Below are the net spin moment per atom and density of states near the Fermi level of 6 crystals of space group P4/mmm that contain nickel. All values were calculated with LDA using GPAW 26.7.0. PBE was used beforehand to relax the crystal structures.

| crystal | net moment per atom (μB) | DOS within 0.2 eV of the Fermi level (states/eV per atom) |
|---|---|---|
| BeFeNi2 | 0.76 | 0.580 |
| Co2NiRu3 | 0.52 | 1.656 |
| CoNiSn2 | 0.08 | 0.757 |
| Fe2CoNi | 1.94 | 1.262 |
| FeNi | 1.60 | 0.686 |
| CoNiB2 | 0.12 | 0.615 |

Density of states near the Fermi level ranges from 0.580 states/eV per atom for BeFeNi2 to 1.656 states/eV per atom for Co2NiRu3. No clear relation between net spin moment per atom and density of states near the Fermi level can be seen in this table.